**A look at maximum shift of a host atom, defect formation energy and maximum gap near the Fermi level in point defects in crystals that contain nitrogen**

Here are 19 point defects in crystals that contain nitrogen with their maximum shift of a host atom, defect formation energy and maximum gap near the Fermi level. Every value comes from an r2SCAN calculation run in VASP.

\begin{tabular}{lrrrrr}
\hline
crystal & crystal structure & defect & max. shift of a host atom (Å) & defect formation energy (eV) & max. gap near the Fermi level (eV) \\
\hline
Si3Ge2SnN8 & Pm & Ge vacancy (site 2 of 2), cell of 27 atoms & 0.414 & 8.9 & 1.40 \\
Al6P5N & P31m & Al vacancy (site 3 of 3), cell of 35 atoms & 0.997 & 5.0 & 0.55 \\
ScAl2N3 & Cm & N vacancy (site 1 of 6), cell of 35 atoms & 0.102 & 4.6 & 1.20 \\
MgSiN2 & I-42d & N interstitial, cell of 33 atoms & 0.629 & 4.3 & 1.35 \\
YSc2N3 & C2/m & N vacancy (site 3 of 4), cell of 23 atoms & 0.122 & 4.0 & 0.59 \\
Ga3InN4 & P3m1 & N vacancy (site 2 of 4), cell of 31 atoms & 0.159 & 3.9 & 1.35 \\
Ga4InN5 & I-4 & N vacancy (next to 3 Ga and 1 In), cell of 29 atoms & 0.311 & 3.5 & 2.18 \\
MgGeN2 & R3m & N vacancy (next to 3 Ge and 1 Mg), cell of 27 atoms & 0.054 & 3.1 & 0.88 \\
GaInN2 & R3m & N vacancy (next to 3 Ga and 1 In), cell of 27 atoms & 0.337 & 2.9 & 1.69 \\
Y2ScInN4 & I-4m2 & N vacancy (next to 2 In, 1 Sc and 3 Y), cell of 31 atoms & 0.137 & 2.7 & 0.21 \\
ScGaN2 & P3m1 & Ga-on-Sc antisite, cell of 36 atoms & 0.118 & 2.4 & 2.54 \\
Sn3N4 & Fd-3m & N vacancy, cell of 27 atoms & 0.140 & 1.9 & 0.48 \\
Al2InN3 & P3m1 & N vacancy (site 3 of 6), cell of 47 atoms & 0.472 & 1.8 & 1.32 \\
AlGaIn6N8 & P3m1 & He interstitial, cell of 33 atoms & 0.035 & 1.2 & 0.80 \\
Al3B5N8 & Cm & B-on-Al antisite (site 2 of 3), cell of 32 atoms & 0.164 & 0.1 & 3.45 \\
YScAl2N4 & P2/m & Sc-on-Al antisite (site 2 of 2), cell of 32 atoms & 0.082 & -1.0 & 0.93 \\
Ba2ZnN2 & I4/mmm & O interstitial, cell of 26 atoms & 0.213 & -1.6 & 0.55 \\
SiGeN2O & Cc & Si-on-Ge antisite, cell of 30 atoms & 0.182 & -2.9 & 4.49 \\
ScInN2 & P2/m & Sc-on-In antisite (site 1 of 2), cell of 24 atoms & 0.077 & -4.6 & 1.92 \\
\hline
\end{tabular}

In this set, the defect formation energy does not follow the maximum gap near the Fermi level in any obvious way. The Si-on-Ge antisite in SiGeN2O has the largest maximum gap near the Fermi level in the table, at 4.49 eV, and the N vacancy in Y2ScInN4 the smallest, at 0.21 eV. All defects are taken as neutral. Their energies assume that atoms are exchanged with the pure elements.